Minimum direct gap, effective electron mass and mean nearest-neighbour distance for a set of crystals of two elements

For this exercise we took 6 crystals of two elements and calculated their minimum direct gap, effective electron mass and mean nearest-neighbour distance with vdW-DF-cx, using VASP 6.6.1. The results are in the table.

```json
[
  {"crystal": "CdS (wurtzite)", "minimum direct gap (eV)": 1.092, "electron mass (mₑ)": 0.120, "mean nearest-neighbour distance (Å)": 2.54},
  {"crystal": "MgS (wurtzite)", "minimum direct gap (eV)": 3.433, "electron mass (mₑ)": 0.264, "mean nearest-neighbour distance (Å)": 2.45},
  {"crystal": "SiC (zinc blende)", "minimum direct gap (eV)": 4.499, "electron mass (mₑ)": 0.291, "mean nearest-neighbour distance (Å)": 1.89},
  {"crystal": "TiC (zinc blende)", "minimum direct gap (eV)": 0.380, "electron mass (mₑ)": 0.526, "mean nearest-neighbour distance (Å)": 2.04},
  {"crystal": "CO2 (P4_2/mnm)", "minimum direct gap (eV)": 6.979, "electron mass (mₑ)": 0.745, "mean nearest-neighbour distance (Å)": 1.18},
  {"crystal": "KN3 (R-3m)", "minimum direct gap (eV)": 4.568, "electron mass (mₑ)": 1.073, "mean nearest-neighbour distance (Å)": 1.60}
]
```

As a rule, a larger effective electron mass went along with a smaller mean nearest-neighbour distance in this table. The rule was a tendency, and it had exceptions. Not all crystals followed this. Compared with SiC, TiC had a larger effective electron mass, 0.526 mₑ against 0.291 mₑ, and still a larger mean nearest-neighbour distance, 2.04 Å against 1.89 Å.